## Elastic constant C12, elastic constant C33 and volume per atom for a set of crystals that contain barium

Here you find 7 crystals that contain barium with their elastic constant C12, elastic constant C33 and volume per atom, all calculated with PET-OMat-S using UPET.

```
crystal     structure  C12 (GPa)  C33 (GPa)  volume per atom (Å³)
BaCoNiAs2       I-4m2         27      76.28                20.227
Ba2InAsO6      P4/mmm         79     175.24                14.297
BaCu2Se2       I4/mmm         25      95.80                21.885
BaFe2SnO6      P4/mmm        134     235.06                12.328
BaNbMnAs2       I-4m2         52      76.55                22.966
BaSrIn4As4      P-3m1         22      76.90                30.311
BaZrGa2O6      P4/mmm        139     274.70                11.757
```

As a rule, where the volume per atom is larger, the elastic constant C12 is lower. Not every pair fits. The elastic constant C12 of BaNbMnAs2 is higher than that of BaCoNiAs2 (52 GPa against 27 GPa), although the volume per atom of BaNbMnAs2 is larger (22.966 Å³ against 20.227 Å³). If I take only the 3 crystals that contain oxygen, the mean volume per atom is 12.794 Å³. Without them it is 23.847 Å³.